Calculated net spin moment per atom, volume per atom and formation energy for crystals that contain vanadium

The following table gives calculated net spin moment per atom, volume per atom and formation energy for 9 crystals that contain vanadium. The calculations used PBE and were carried out with VASP. Mean atomic masses are included for reference. They follow from the formula of each crystal.

| crystal | net moment per atom (μB) | volume per atom (Å³) | formation energy (eV/atom) | mean atomic mass (u) |
|---|---|---|---|---|
| VMnO4 (Cmmm) | 0.6 | 9.8 | −2.05 | 28 |
| V2PdRh2 (Cmcm) | 0.3 | 14.1 | −0.28 | 83 |
| V4Ni4Si3Pb (P-43m) | 0.3 | 14.8 | −0.15 | 61 |
| NbV2MoO8 (Pm) | 0.3 | 11.0 | −2.31 | 35 |
| VMo4Si3 (I4/mcm) | 0.0 | 14.1 | −0.47 | 65 |
| Lu3V8GaRu3 (Pm-3m) | 0.0 | 16.4 | 0.16 | 87 |
| VPt2Si3 (Pmc2_1) | 0.0 | 14.5 | −0.62 | 88 |
| Ti6V2C5 (R-3m) | 0.0 | 12.0 | −0.66 | 35 |
| V2In3Ir (P6_3/mmc) | 0.0 | 19.5 | 0.34 | 106 |

V2In3Ir shows the largest volume per atom in the set, 19.5 Å³, while VMnO4 shows the smallest, 9.8 Å³. In general, a larger volume per atom is accompanied by a higher formation energy, with some exceptions. One case that departs from this is VPt2Si3, whose volume per atom of 14.5 Å³ exceeds the 14.1 Å³ of V2PdRh2, while its formation energy of −0.62 eV/atom is lower than the −0.28 eV/atom of V2PdRh2.